**Change in volume per atom and distance to the site's neighbours, computed for point defects in crystals that contain aluminium**

Below you'll find the change in volume per atom and distance to the site's neighbours of 11 point defects in crystals that contain aluminium. Everything was calculated in LAMMPS at the EAM level.

| crystal | crystal structure | defect | change in volume (%) | mean distance to neighbours (Å) |
|---|---|---|---|---|
| Al4Ag3 | I4/mmm | 16.7% Au | -0.38 | 2.8730 |
| Al | fcc | 6.25% Pb | 8.07 | 3.0369 |
| AlPt3 | Cu3Au type | Pb-doped, cell of 32 atoms | 2.84 | 2.9205 |
| Al2Cu | antifluorite | 25% Co | -0.29 | 2.5330 |
| Al3Pt5 | Pbam | Pb-doped, cell of 32 atoms | 3.05 | 2.9263 |
| AlFeCo2 | Heusler | Ni-doped, cell of 32 atoms | -0.04 | 2.5097 |
| AlPt | P2_13 | Ni-doped, cell of 64 atoms | -0.36 | 2.5853 |
| Al4Cu | I4/mmm | Fe-doped, cell of 25 atoms | -0.06 | 2.7490 |
| AlNiCu2 | P2/m | 12.5% Au, +3.6% biaxial strain in the (010) plane | 2.29 | 2.6733 |
| Al7Co | P-6m2 | Ni-doped, cell of 32 atoms | 0.13 | 2.6378 |
| Al7Cu | P2/m | Pb-doped, cell of 32 atoms | 3.76 | 3.0063 |

Of all the crystals listed, Al with 6.25% Pb comes out with the largest change in volume per atom, 8.07 %, while Al4Ag3 with 16.7% Au has the smallest, -0.38 %. Roughly speaking, crystals with a larger distance to the site's neighbours tend to have a larger change in volume per atom too. It doesn't hold for Al4Ag3 with 16.7% Au compared with Ni-doped AlFeCo2. Its distance to the site's neighbours is larger (2.8730 Å against 2.5097 Å), yet its change in volume per atom, at -0.38 %, is smaller than that of Ni-doped AlFeCo2, at -0.04 %.